For 10 films that contain titanium, the table gives work function and density of states near the Fermi level. Everything in it was computed with PBE in Quantum ESPRESSO 7.5.

| crystal | crystal structure | film | work function (eV) | DOS within 0.2 eV of the Fermi level (states/eV per atom) |
|---|---|---|---|---|
| TiN(001) | rock salt | 6.4 Å | 2.88 | 0.406 |
| ZrTi4N5(001) | Immm | 7.6 Å | 3.01 | 0.557 |
| TiPdSi2(010) | Pmn2_1 | 11.8 Å | 4.59 | 0.617 |
| ZrTiTa2Si4(100) | – | 7 Å, Zr at the surface | 3.93 | 0.629 |
| Ti2AlN(11-20) | P6_3/mmc | 7.5 Å | 3.35 | 0.661 |
| TiTaSi4(001) | – | 9 Å, Ta at the surface | 4.17 | 0.705 |
| YTiSi(100) | P4/nmm | 4.0 Å | 3.13 | 0.819 |
| TiNbB2(010) | Amm2 | 4.9 Å | 3.90 | 0.995 |
| Ti2Ta3W5(100) | – | 8 Å, Ti at the surface | 3.75 | 1.273 |
| TiMo(100) | Cmmm | 6.3 Å | 3.66 | 1.534 |

I don't see any clear relation between the density of states near the Fermi level and the work function in this table. The 3 crystals that contain nitrogen have a mean work function of 3.08 eV. The rest come to 3.88 eV. At the top end for work function is TiPdSi2(010) with 4.59 eV. At the bottom is TiN(001) with 2.88 eV.